Overview of the calculated transverse speed of sound, band gap and mean nearest-neighbour distance of crystals that contain selenium

For 13 crystals that contain selenium, the transverse speed of sound, band gap and mean nearest-neighbour distance were calculated with PBE using VASP, and the results are given in the table.

| crystal | structure | transverse speed of sound (km/s) | band gap (eV) | mean nearest-neighbour distance (Å) |
|---|---|---|---|---|
| Hg5Te3Se2 | I-4m2 | 1.3 | 0.0 | 2.7962 |
| SnSe2 | I-42d | 1.2 | 1.3 | 2.5771 |
| Ag4SeS | Amm2 | 1.1 | 0.7 | 2.4823 |
| SiSeS | I2_12_12_1 | 2.3 | 2.5 | 2.2089 |
| Ba4Se3S | Pm-3m | 2.2 | 2.1 | 3.3016 |
| AlAgSeS | Cc | 2.1 | 1.5 | 2.3845 |
| Hg4TeSeS2 | P3m1 | 1.3 | 0.0 | 2.6588 |
| K4SeS | P4/mmm | 2.1 | 2.2 | 3.2757 |
| Hg3TeSeS | P3m1 | 1.3 | 0.0 | 2.6833 |
| Mg2ZnCdSe4 | P-42m | 2.1 | 1.6 | 2.5485 |
| Sc4SeN3 | Pm-3m | 4.9 | 0.0 | 2.4021 |
| MgSn3Se4 | Pm-3m | 2.3 | 0.0 | 2.9774 |
| Zn4Se3S | Pm-3m | 2.4 | 0.0 | 2.6541 |

A clear correlation between mean nearest-neighbour distance and transverse speed of sound is not found in the present data. Nearly matching mean nearest-neighbour distances (2.3845 Å and 2.4021 Å) are found for AlAgSeS and Sc4SeN3, yet their transverse speeds of sound of 2.1 km/s and 4.9 km/s are clearly distinct.